The table lists 8 crystals of space group P-4m2 that contain sulfur together with their band gap, lattice parameter c and volume per atom, calculated with AM05 in SIESTA 5.4.2. The mean atomic mass is determined by the formula alone and requires no calculation.

| crystal | band gap (eV) | c (Å) | mean atomic mass (u) | volume per atom (Å³) |
|---|---|---|---|---|
| Mg2SeS | 2.9 | 5.833 | 39.9 | 25.0 |
| Be2TeS | 1.6 | 5.198 | 44.4 | 17.8 |
| Mg2TeS | 1.9 | 6.032 | 52.1 | 28.3 |
| CdZnS2 | 1.6 | 5.696 | 60.5 | 22.4 |
| Zn2TeS | 1.2 | 5.685 | 72.6 | 23.4 |
| Cd2SeS | 0.9 | 5.942 | 84.0 | 26.3 |
| Cd2TeS | 0.6 | 6.133 | 96.1 | 29.2 |
| Pb2SeS | 0.5 | 6.688 | 131.4 | 37.7 |

- The largest band gap in the table belongs to Mg2SeS, with 2.9 eV, and the smallest to Pb2SeS, with 0.5 eV.
- The band gap and the mean atomic mass tend to move in opposite directions across the table.
- A counterexample is provided by Mg2TeS and Be2TeS. The band gap is 1.9 eV for Mg2TeS and 1.6 eV for Be2TeS, so that of Mg2TeS is larger. The mean atomic mass is 52.1 u for Mg2TeS and 44.4 u for Be2TeS, so that of Mg2TeS is higher.